Each row of the table is one of 18 crystals that contain tin, and the columns give the formation energy, elastic constant C11 and bulk modulus. These values were obtained by calculation with PBEsol in the unnamed code.

```
crystal     structure  formation energy (eV/atom)  C11 (GPa)  bulk modulus (GPa)
Si11Sn           P3m1                        0.06     153.20               85.78
Co2NiSn        P4/mmm                        0.01     275.92              195.51
InCu6Sn         P-6m2                       −0.01     168.45              129.11
Ni2AgSn       Heusler                       −0.09     168.56              158.90
CdAu2SnTe4      I-42m                       −0.11      61.47               50.27
CuAuSn2         P-6m2                       −0.15     121.46               92.12
InNiSn         I4/mmm                       −0.15     140.75               87.53
SrCdSn2P4         I-4                       −0.21      79.44               46.48
LiCdAuSn        F-43m                       −0.29      74.66               73.13
Sn2TeS3          R-3m                       −0.33      59.15               37.47
Y3Mg2Sn         P-3m1                       −0.38     110.69               53.77
AgPd2Sn       Heusler                       −0.41     158.44              155.74
Zn2SnS3         P-3m1                       −0.50     122.14               82.35
MgAg2SnS4       I-42m                       −0.55      70.80               60.66
SnSb2O6            R3                       −1.28      72.89               44.86
La3SnO          Pm-3m                       −1.60     138.71               77.83
GeSnO4        P-42_1m                       −1.71     252.93              205.24
CaTi2SnO6      P4/mmm                       −2.73     342.76              190.17
```

The highest elastic constant C11 belongs to CaTi2SnO6 (342.76 GPa), the lowest to Sn2TeS3 (59.15 GPa). As a rough rule, crystals with a higher bulk modulus also tend to have a higher elastic constant C11. Not every pair follows this rule. MgAg2SnS4 has a higher bulk modulus than SrCdSn2P4 (60.66 GPa against 46.48 GPa), yet its elastic constant C11 is lower: 70.80 GPa against 79.44 GPa. A mean elastic constant C11 of 71.86 GPa for the 3 crystals that contain cadmium stands against 157.12 GPa for all the others.